Below you'll find density and band gap of 10 crystals of space group P-6m2 that contain oxygen, as calculated with LDA in VASP.

| crystal | density (g/cm³) | band gap (eV) |
|---|---|---|
| Lu2GaInO6 | 8.38 | 2.070 |
| Lu2YGaO6 | 7.74 | 2.967 |
| In2CO | 7.16 | 0.000 |
| In4SeSO4 | 7.09 | 0.000 |
| ZnCdO2 | 6.64 | 0.000 |
| TiIn2CoO6 | 6.45 | 0.000 |
| Ga2CO | 6.15 | 0.000 |
| BaSrO2 | 6.05 | 2.637 |
| LaYO3 | 4.63 | 1.647 |
| Al2CO | 3.31 | 1.872 |

For Al2CO the density is 3.31 g/cm³, the lowest in the set, whereas Lu2GaInO6 reaches 8.38 g/cm³, the highest. Density and band gap show no clear relation here. Measured volumes are usually a little larger than those from LDA, so the calculated densities are slightly high.